The table lists density of states near the Fermi level and formation energy for 16 crystals that contain nickel. All values were calculated with r2SCAN in VASP.

```
crystal      structure  DOS within 0.2 eV of the Fermi level (states/eV per atom)  formation energy (eV/atom)
FeNi3           P4/mmm                                                      0.984                     −0.0450
NiPt2Os         P4/mmm                                                      1.224                      0.1889
NiCu4Sn             C2                                                      0.371                      0.0350
Ni4AgSn2Sb      I4/mmm                                                      0.639                      0.2367
NiPtSiGe            Pm                                                      0.254                     −0.4763
Al3NiCuRu         Amm2                                                      0.391                     −0.6024
CoNi2         fluorite                                                      1.602                      0.4873
NiPtRu2           Pmmm                                                      1.359                      0.1249
ZnNi2Pb        Heusler                                                      0.487                      0.1000
NiMo3       Cu3Au type                                                      0.785                      0.1479
Al4NiPt2Ru        Cmmm                                                      0.317                     −0.9036
Ni2B            I4/mcm                                                      0.585                     −0.2922
CoNi         NiAs type                                                      0.985                      0.0010
NiPdPt2Si4          Pm                                                      0.274                     −0.5931
La2Ni2Sn        P4/mbm                                                      0.678                     −0.5301
NiCu              R-3m                                                      0.806                      0.0386
```

Look at formation energy and density of states near the Fermi level side by side. A higher formation energy usually comes with a higher density of states near the Fermi level. NiCu4Sn goes against this. Its formation energy is higher than that of La2Ni2Sn, 0.0350 eV/atom against −0.5301 eV/atom. Yet its density of states near the Fermi level is lower: 0.371 states/eV per atom against 0.678 states/eV per atom. The highest density of states near the Fermi level belongs to CoNi2 (1.602 states/eV per atom). The lowest density of states near the Fermi level belongs to NiPtSiGe (0.254 states/eV per atom).